For 11 point defects in crystals that contain selenium, the change in volume per atom, substitution energy and distance to the site's neighbours given here were computed at the MACE-MPA-0 level using MACE.

| crystal | crystal structure | defect | change in volume (%) | substitution energy (eV) | mean distance to neighbours (Å) |
|---|---|---|---|---|---|
| NaCuSe | P4/nmm | Cd-doped, cell of 24 atoms | 3.37 | 0.38 | 2.691 |
| Cu2ZnSnSe4 | I-42m | S-doped, cell of 32 atoms | -0.98 | -0.10 | 2.378 |
| GaIn2Te2Se | P3m1 | Si-doped, cell of 24 atoms | -0.17 | 1.01 | 2.818 |
| CdSe | zinc blende | Hg-doped, cell of 32 atoms | 0.18 | 0.85 | 2.724 |
| InCuSe2 | I-42d | Br-doped, cell of 32 atoms | 1.29 | 0.33 | 2.833 |
| MgSe | wurtzite | Bi-doped, cell of 72 atoms | 1.26 | 3.36 | 2.768 |
| Cu2GeSe3 | Imm2 | As-doped, cell of 30 atoms | -0.37 | 0.77 | 2.379 |
| ZnSe | zinc blende | Au-doped, cell of 32 atoms | 1.42 | 1.84 | 2.613 |
| Ga2CuAgSe4 | I-4 | Pb-doped, cell of 32 atoms | 4.32 | 0.61 | 2.916 |
| ZnCdSeS | P3m1 | Al-doped, cell of 32 atoms | -1.98 | -0.62 | 2.396 |
| GaCuSe2 | I-42d | As-doped, cell of 32 atoms | -0.17 | 0.95 | 2.390 |

Taken as a whole, the entries with a larger change in volume per atom also show a larger distance to the site's neighbours in most cases. One departure concerns Au-doped ZnSe and Si-doped GaIn2Te2Se. The change in volume per atom is 1.42 % for Au-doped ZnSe and -0.17 % for Si-doped GaIn2Te2Se, while the distance to the site's neighbours is 2.613 Å and 2.818 Å respectively, so the distance to the site's neighbours of Au-doped ZnSe is smaller despite the larger change in volume per atom. Averaged over the 3 crystals that contain zinc, the change in volume per atom is -0.51 %. The remaining crystals average 1.21 %. All defects considered here are neutral. Their energies are given for atoms exchanged with the pure elements.